The table lists the distance to the site's neighbours and substitution energy of 18 lead-doped crystals. All values were calculated with PBEsol in the unnamed code.

<table>
<tr><th>crystal</th><th>crystal structure</th><th>defect</th><th>mean distance to neighbours (Å)</th><th>substitution energy (eV)</th></tr>
<tr><td>Ti</td><td>P6/mmm</td><td>Pb-doped, cell of 36 atoms</td><td>2.99</td><td>-0.113</td></tr>
<tr><td>Al7Cu</td><td>P2/m</td><td>Pb-doped, cell of 32 atoms</td><td>2.97</td><td>1.432</td></tr>
<tr><td>Li4MgHg2Ge</td><td>R3m</td><td>Pb-doped, cell of 32 atoms</td><td>2.90</td><td>0.445</td></tr>
<tr><td>Pt2Bi3Sb</td><td>R-3</td><td>Pb-doped, cell of 24 atoms</td><td>2.86</td><td>0.603</td></tr>
<tr><td>In3AgP2Te2</td><td>P-4m2</td><td>Pb-doped, cell of 32 atoms</td><td>2.84</td><td>1.074</td></tr>
<tr><td>In3Pd2</td><td>P-3m1</td><td>Pb-doped, cell of 30 atoms</td><td>2.79</td><td>0.849</td></tr>
<tr><td>In3AgP2Se2</td><td>P-4m2</td><td>Pb-doped, cell of 32 atoms</td><td>2.69</td><td>1.372</td></tr>
<tr><td>Al2InP3</td><td>P3m1</td><td>Pb-doped, −2.4% biaxial strain in the (0001) plane, cell of 24 atoms</td><td>2.62</td><td>1.629</td></tr>
<tr><td>ThGa2</td><td>P6/mmm</td><td>Pb-doped, −0.75% biaxial strain in the (0001) plane, cell of 24 atoms</td><td>2.58</td><td>1.821</td></tr>
<tr><td>Y2O3</td><td>Ia-3</td><td>Pb-doped, cell of 40 atoms</td><td>2.36</td><td>7.318</td></tr>
<tr><td>Sc2AlInO6</td><td>R3</td><td>Pb-doped, cell of 40 atoms</td><td>2.29</td><td>6.534</td></tr>
<tr><td>InAgO2</td><td>R-3m</td><td>Pb-doped, cell of 28 atoms</td><td>2.27</td><td>1.970</td></tr>
<tr><td>Lu3GaO6</td><td>R-3</td><td>Pb-doped, cell of 40 atoms</td><td>2.27</td><td>4.446</td></tr>
<tr><td>Li2NbBiO6</td><td>R3</td><td>Pb-doped, cell of 70 atoms</td><td>2.26</td><td>1.161</td></tr>
<tr><td>Ca2SnO4</td><td>Pbam</td><td>Pb-doped, cell of 28 atoms</td><td>2.20</td><td>2.516</td></tr>
<tr><td>Ba3In2O5F2</td><td>I4/mmm</td><td>Pb-doped, cell of 24 atoms</td><td>2.20</td><td>2.211</td></tr>
<tr><td>Sr4SnO6</td><td>R-3c</td><td>Pb-doped, cell of 44 atoms</td><td>2.20</td><td>2.640</td></tr>
<tr><td>In2O3</td><td>R3m</td><td>Pb-doped, cell of 35 atoms</td><td>2.14</td><td>2.057</td></tr>
</table>

- By substitution energy, Pb-doped Y2O3 comes out on top with 7.318 eV and Pb-doped Ti at the bottom with -0.113 eV.
- As a rule, a higher substitution energy comes with a smaller distance to the site's neighbours here, with some exceptions.
- Compare Pb-doped Y2O3 and Pb-doped In2O3. The substitution energy is 7.318 eV for Pb-doped Y2O3 and 2.057 eV for Pb-doped In2O3, so Pb-doped Y2O3 has the higher substitution energy. Still, its distance to the site's neighbours of 2.36 Å is larger than the 2.14 Å of Pb-doped In2O3.
- In the table, 9 crystals contain oxygen. Their mean substitution energy is 3.428 eV, compared with 1.012 eV for the rest.

All defects here are neutral, and their energies assume atoms are exchanged with the pure elements.